The table lists the change in volume per atom and density of states near the Fermi level of 9 fluorine-doped crystals that contain oxygen, calculated with PBEsol in the unnamed code.

```
crystal   crystal structure                     defect  change in volume (%)  DOS within 0.4 eV of the Fermi level (states/eV per atom)
LiInO                P4/mmm  F-doped, cell of 24 atoms                   1.3                                                       0.14
TiIrO4                 Cmmm  F-doped, cell of 24 atoms                   1.0                                                       0.32
La2BiO2              I4/mmm  F-doped, cell of 25 atoms                  -1.0                                                       0.18
BaRuO3                 R-3m  F-doped, cell of 30 atoms                   0.2                                                       0.55
HfWO5                    Pm  F-doped, cell of 28 atoms                  -0.8                                                       0.06
LaCuO3                 R-3c  F-doped, cell of 40 atoms                   1.0                                                       0.27
SrCuO2               P4/mmm  F-doped, cell of 32 atoms                   0.8                                                       0.17
Nb2Cu3O8                P-1  F-doped, cell of 26 atoms                   0.9                                                       0.27
MgCu2O3                Pmmn  F-doped, cell of 48 atoms                   0.5                                                       0.38
```

No consistent trend links the change in volume per atom to the density of states near the Fermi level here. Among these crystals, the change in volume per atom is largest for F-doped LiInO (1.3 %) and smallest for F-doped La2BiO2 (-1.0 %).